**Table of ionisation energy and minimum direct gap for films that contain tellurium**

For 7 films that contain tellurium I computed the ionisation energy and minimum direct gap with vdW-DF-cx. The calculations were carried out in SIESTA 5.4.2, and the table summarizes the results. The crystal structures were relaxed beforehand with PBE.

\begin{tabular}{lrrrr}
\hline
crystal & crystal structure & film & ionisation energy (eV) & minimum direct gap (eV) \\
\hline
Li2Te(111) & antifluorite & 11.3 Å & 4.54 & 3.3 \\
ZnBe3Te2S2(11-20) & R3m & 9.6 Å & 5.50 & 2.2 \\
MgTe(10-10) & P6\_3mc & 8.0 Å & 5.62 & 2.2 \\
MgZn2Te3(11-20) & P3m1 & 6.7 Å & 5.36 & 2.2 \\
RbKLa2Te4(010) & C2/m & 7.1 Å & 3.87 & 1.1 \\
Pb5Te4Se(100) & C2/m & 13.2 Å & 4.74 & 0.9 \\
HfGeTe4(110) & Cmc2\_1 & 11.5 Å & 4.74 & 0.6 \\
\hline
\end{tabular}

Across this set, the ionisation energy does not follow the minimum direct gap in any clear way. In this set, the ionisation energy is highest for MgTe(10-10) and lowest for RbKLa2Te4(010), at 5.62 eV and 3.87 eV respectively.